# Calculated density of states near the Fermi level and work function, films that contain tungsten

10 films that contain tungsten, each with its density of states near the Fermi level and work function. The numbers come from my PBE calculations in VASP. The structures were relaxed beforehand with PBEsol.

```
crystal        crystal structure    film  DOS within 0.2 eV of the Fermi level (states/eV per atom)  work function (eV)
WMoSi3Ge(110)               P4mm   9.1 Å                                                       0.49                 4.3
WMoSi4(100)                 C2/m  15.6 Å                                                       0.29                 4.5
W2Mo5(001)                  C2/m   5.2 Å                                                       1.14                 3.9
WC(001)                     Cmcm   8.9 Å                                                       0.56                 4.6
TiWO4(010)                  Cmmm  13.7 Å                                                       0.64                 4.8
TaNbVWO8(100)               Imm2  10.0 Å                                                       0.47                 3.9
WSi2(110)                 I4/mmm  13.6 Å                                                       0.44                 4.3
AgW3(010)                   Cmmm   6.6 Å                                                       0.88                 4.7
WO2(110)                P4_2/mnm  14.0 Å                                                       0.33                 5.1
Ta2Co9W(0001)               R-3m  18.4 Å                                                       1.17                 4.9
```

There is no obvious link between the work function and the density of states near the Fermi level in these data. Averaged over the 3 crystals that contain molybdenum, the work function is 4.2 eV. For the others it is 4.6 eV.